For 9 crystals that contain copper, the maximum zone-centre phonon frequencies without LO shift were calculated in SevenNet 0.13.0 at the SevenNet-l3i5 level and are listed below. Unlike the other columns, the mean atomic mass is taken from the formula rather than calculated.

| crystal | structure | max. phonon at Γ, no LO shift (cm⁻¹) | mean atomic mass (u) |
|---|---|---|---|
| Ta6CuAu | Pm-3 | 195.3 | 168 |
| TiGaCu6 | P4/mmm | 241.6 | 62 |
| AlCuWMo | F-43m | 257.1 | 93 |
| Al2Cu | I4/mmm | 290.4 | 39 |
| Cu2ZnSnS4 | I-4 | 315.2 | 55 |
| Al3Cu3Pt2 | P-6m2 | 363.7 | 83 |
| Cu3P | ReO3 type | 507.4 | 55 |
| BeCu4O6 | R-3m | 612.8 | 33 |
| Cu2NCl | P4_2 | 779.9 | 44 |

Where maximum zone-centre phonon frequency without LO shift is higher, mean atomic mass is usually lower. Compare Cu3P with Al2Cu. The maximum zone-centre phonon frequency without LO shift of Cu3P is higher (507.4 cm⁻¹ against 290.4 cm⁻¹), yet its mean atomic mass (55 u) is higher than that of Al2Cu (39 u). The highest maximum zone-centre phonon frequency without LO shift in the table belongs to Cu2NCl (779.9 cm⁻¹), the lowest to Ta6CuAu (195.3 cm⁻¹).